### Point defects in crystals that contain strontium: calculated distance to the site's neighbours, change in volume per atom and gap between filled and empty levels

The table that follows reports the distance to the site's neighbours, change in volume per atom and gap between filled and empty levels of 8 point defects in crystals that contain strontium, each calculated with r2SCAN in the unnamed code.

| crystal | crystal structure | defect | mean distance to neighbours (Å) | change in volume (%) | gap between filled and empty levels (eV) |
|---|---|---|---|---|---|
| Sr5TeSe4 | I4/m | As-doped, cell of 40 atoms | 3.202 | 0.306 | 0.5 |
| SrSi2 | P4_132 | Ge-doped, cell of 24 atoms | 2.460 | 0.576 | 0.0 |
| SrCuAs | P6_3/mmc | 4.17% Sn | 2.557 | 0.860 | 0.0 |
| SrCa2F6 | I4/mmm | 25% In | 2.432 | 1.771 | 0.0 |
| Sr2HfSnO6 | C2/m | 4.17% F | 2.275 | 1.987 | 0.0 |
| SrTiO3 | I4/mcm | Bi-doped, cell of 40 atoms | 2.140 | 3.628 | 0.0 |
| Sr3V2O8 | R-3m | P-doped, cell of 52 atoms | 2.218 | 3.841 | 1.0 |
| SrRu2O6 | P-31m | P-doped, cell of 27 atoms | 1.928 | 1.367 | 0.0 |

Of all the entries, As-doped Sr5TeSe4 reaches the largest distance to the site's neighbours, 3.202 Å, whereas P-doped SrRu2O6 shows the smallest, 1.928 Å. As a rule, though not without exceptions, a larger distance to the site's neighbours goes along with a smaller change in volume per atom in this set. An exception is Sr2HfSnO6 with 4.17% F: its distance to the site's neighbours is larger than that of P-doped SrRu2O6 (2.275 Å against 1.928 Å), yet its change in volume per atom is larger (1.987 % against 1.367 %).